**Comparing point defects in crystals that contain selenium by defect formation energy and gap between filled and empty levels**

Below you will find 8 point defects in crystals that contain selenium. Their defect formation energy and gap between filled and empty levels were calculated with PBE+D3(BJ), and GPAW 26.7.0 was the program used.

```
crystal      crystal structure                                                     defect  defect formation energy (eV)  gap between filled and empty levels (eV)
W4Te3Se5                  P3m1           Se-on-W antisite (site 2 of 4), cell of 36 atoms                         3.539                                     0.000
BiSb3Te4Se2                 Pm                 Sb vacancy (site 2 of 3), cell of 29 atoms                         1.849                                     0.000
TiSn2Se5S                 P3m1           S-on-Se antisite (site 4 of 5), cell of 36 atoms                        −0.381                                     0.026
Al2SeS                     R3m                         S-on-Se antisite, cell of 28 atoms                        −0.609                                     1.278
Mo2TeSeS2                 P3m1  S-on-Mo antisite (next to 3 S and 3 Se), cell of 24 atoms                         5.310                                     0.000
Ga3InSe2S2                P3m1           S-on-Se antisite (site 1 of 2), cell of 32 atoms                        −0.304                                     0.929
TiSn3Se4S4                P3m1                 Se vacancy (site 3 of 4), cell of 35 atoms                         1.348                                     0.075
Ga4TeSe2S                 P3m1                 Ga vacancy (site 4 of 4), cell of 31 atoms                         2.505                                     0.000
```

The highest defect formation energy belongs to the S-on-Mo antisite in Mo2TeSeS2, at 5.310 eV. At the other end sits the S-on-Se antisite in Al2SeS, whose defect formation energy of −0.609 eV is the lowest in the table. Next, compare gap between filled and empty levels and defect formation energy. In this table, a larger gap between filled and empty levels usually goes along with a lower defect formation energy.

Looking closely, the S-on-Se antisite in Ga3InSe2S2 and the S-on-Se antisite in TiSn2Se5S do not fit the pattern. The gap between filled and empty levels is 0.929 eV for the S-on-Se antisite in Ga3InSe2S2 and 0.026 eV for the S-on-Se antisite in TiSn2Se5S, while the defect formation energy is −0.304 eV for the S-on-Se antisite in Ga3InSe2S2 and −0.381 eV for the S-on-Se antisite in TiSn2Se5S, so the defect formation energy of the S-on-Se antisite in Ga3InSe2S2 is higher. Of the crystals listed, 4 contain tellurium. Their mean defect formation energy is 3.301 eV, while the others have a mean of 0.014 eV. A note on the defects: they are neutral, and their energies are for atoms exchanged with the pure elements.